For 11 crystals that contain nitrogen we calculated the density of states near the Fermi level and mean nearest-neighbour distance with r2SCAN, using the unnamed code, and collected the results in the table below. These results do not establish that every crystal in the set can be made, and some of them exist only on paper.

| crystal | DOS within 0.2 eV of the Fermi level (states/eV per atom) | mean nearest-neighbour distance (Å) |
|---|---|---|
| Ta3VCN3 (P3m1) | 0.4 | 2.18 |
| Ti2MoCN2 (I4mm) | 0.4 | 2.09 |
| W3Mo2N5 (P-6m2) | 0.6 | 2.17 |
| Y3TiN4 (Cmmm) | 0.2 | 2.30 |
| Ti3MoN4 (P-6m2) | 0.6 | 2.14 |
| Zr4CN2 (I-4m2) | 0.6 | 2.27 |
| VMoN2 (Pmm2) | 0.5 | 2.10 |
| HfTi2MoN4 (I-4m2) | 0.6 | 2.12 |
| TiNb4CN4 (R3m) | 0.4 | 2.17 |
| Hf2N (CdI2 type) | 0.7 | 2.26 |
| Ni3N (P6_322) | 0.5 | 1.86 |

The mean nearest-neighbour distance ranges from 1.86 Å for Ni3N to 2.30 Å for Y3TiN4. Within this set, there is no clear link between mean nearest-neighbour distance and density of states near the Fermi level.